# Table: Fermi velocity, minimum optical phonon frequency, lattice parameter a and maximum zone-centre phonon frequency without LO shift of crystals of the Cu3Au type

This table holds the calculated Fermi velocity, minimum optical phonon frequency, lattice parameter a and maximum zone-centre phonon frequency without LO shift of 6 crystals of the Cu3Au type. The calculations were done in VASP at the LDA level.

```
crystal,mean Fermi velocity (×10⁵ m/s),min. optical phonon at Γ (cm⁻¹),a (Å),"max. phonon at Γ, no LO shift (cm⁻¹)"
Al3Cu,12.22,109,3.8624,344.8
Ni3Pd,2.54,174,3.5501,285.7
ScPt3,4.02,128,3.9312,238.4
InPt3,3.99,104,3.9729,191.4
Pt3Pb,3.04,86,4.0478,161.8
Ce3Ga,1.48,38,4.4737,145.3
```

Crystals with a higher maximum zone-centre phonon frequency without LO shift mostly have a higher Fermi velocity as well. This does not hold for Ni3Pd and InPt3. The maximum zone-centre phonon frequency without LO shift of Ni3Pd is higher (285.7 cm⁻¹ against 191.4 cm⁻¹), but its Fermi velocity of 2.54 ×10⁵ m/s is lower than the 3.99 ×10⁵ m/s of InPt3. The highest Fermi velocity in the table belongs to Al3Cu, with 12.22 ×10⁵ m/s, and the lowest to Ce3Ga, with 1.48 ×10⁵ m/s.